# Calculated lattice parameters a of crystals of space group P3m1 that contain nitrogen

Listed here are 8 crystals of space group P3m1 that contain nitrogen with their lattice parameters a. The values were calculated with LDA, using VASP 6.6.1. The mean atomic mass requires no calculation beyond the formula itself.

| crystal | mean atomic mass (u) | a (Å) |
|---|---|---|
| ZrCr2MoN4 | 43.40 | 2.7980 |
| B3AsPN | 25.39 | 3.0664 |
| GaAl3N4 | 25.84 | 3.1093 |
| Ga2SbN3 | 50.54 | 3.1854 |
| In3BN4 | 51.41 | 3.3002 |
| Al3AsPN | 33.47 | 3.6295 |
| Ga3AsPN | 54.85 | 3.6528 |
| In3AsPN | 77.39 | 3.9411 |

No crystal in the table exceeds the lattice parameter a of In3AsPN, which is 3.9411 Å, and none falls below that of ZrCr2MoN4, which is 2.7980 Å. As a rule, though not without exceptions, the crystals whose mean atomic mass is higher also have the larger lattice parameter a. Compared with GaAl3N4, ZrCr2MoN4 has the higher mean atomic mass (43.40 u against 25.84 u) and yet the smaller lattice parameter a (2.7980 Å against 3.1093 Å). Splitting the table gives a mean lattice parameter a of 3.5724 Å for the 4 crystals that contain phosphorus and of 3.0982 Å for all others.